The table lists formation energy and band gap for 9 crystals of four elements, calculated with r2SCAN+rVV10 in the unnamed code.

```
crystal             formation energy (eV/atom)  band gap (eV)
KHf2BiO6 (I-42m)                         -2.90            2.8
Mg3AlGaO6 (R3m)                          -2.74            3.8
Y2ScAl3N6 (C2/m)                         -1.60            1.1
MgZn2Ge3O6 (P3m1)                        -1.35            0.7
Al3NiCuRu (Cmcm)                         -0.37            0.0
AlGa3In2Sb6 (P3m1)                       -0.17            0.0
As4Te4SeS (P2/m)                         -0.05            0.7
SiSnPbC (R3m)                             0.18            0.0
Pb2Te5SeC (P3m1)                          0.38            0.0
```

Of all entries, Pb2Te5SeC shows the highest formation energy (0.38 eV/atom) and KHf2BiO6 the lowest (-2.90 eV/atom). The data show a tendency for band gap to decrease as formation energy increases: entries with a higher formation energy mostly have a smaller band gap. The tendency does not hold for As4Te4SeS compared with Al3NiCuRu. With formation energy values of -0.05 eV/atom and -0.37 eV/atom, their band gaps are 0.7 eV and 0.0 eV, so the band gap of As4Te4SeS is larger. The 3 crystals that contain oxygen have a mean formation energy of -2.33 eV/atom. For the others the mean is -0.27 eV/atom.